Below are the formation energy, mean nearest-neighbour distance, band gap and density of 16 crystals that contain oxygen. None of these numbers are measured. They come from PBEsol+D3(BJ) calculations done in SIESTA.

```
crystal           formation energy (eV/atom)  mean nearest-neighbour distance (Å)  band gap (eV)  density (g/cm³)
Au4SO (P-43m)                           0.25                                 2.06           1.30             11.8
Ca8Bi4SO (Cmmm)                        -1.57                                 2.66           0.78              5.3
ZnSnO3 (R-3)                           -1.75                                 2.03           1.30              6.8
Ca3P2O8 (R-3m)                         -3.04                                 1.72           5.55              3.6
BaSrPb2O6 (Imm2)                       -1.98                                 2.25           0.37              8.0
SiO2 (I-4m2)                           -2.65                                 1.63           6.36              1.6
KClO3 (P2_1/m)                         -0.86                                 1.77           4.99              2.5
SnSiO4 (Pmn2_1)                        -2.12                                 1.86           1.73              5.8
LuAlGa2O6 (Cm)                         -2.71                                 1.86           2.73              6.4
Na7LiO4 (P-43m)                        -1.44                                 2.30           2.37              2.5
SrBi2O6 (P-31m)                        -1.40                                 2.19           0.92              6.9
SnSiO4 (Pmmm)                          -2.03                                 1.88           1.39              5.7
Si2GeSnO8 (Pm)                         -2.16                                 1.84           2.01              5.6
Ba2AgSbO6 (I4/m)                       -1.95                                 2.15           0.71              7.0
Ga2O3 (Cmcm)                           -1.80                                 1.97           1.31              6.8
In2SiGeO7 (Cm)                         -2.06                                 1.78           2.32              5.4
```

The largest mean nearest-neighbour distance in the table belongs to Ca8Bi4SO (2.66 Å), and the smallest to SiO2 (1.63 Å). If you compare mean nearest-neighbour distances and band gaps, the crystals with the larger mean nearest-neighbour distances mostly have the smaller band gaps. Na7LiO4 and ZnSnO3 are a case where the trend breaks. Although Na7LiO4 has the larger mean nearest-neighbour distance, at 2.30 Å versus 2.03 Å, its band gap is larger, at 2.37 eV versus 1.30 eV. Keep in mind that PBEsol+D3(BJ) usually gives band gaps smaller than measured values. Calculations of this kind do not tell us whether all of these crystals can actually be made, and some of them exist only on paper.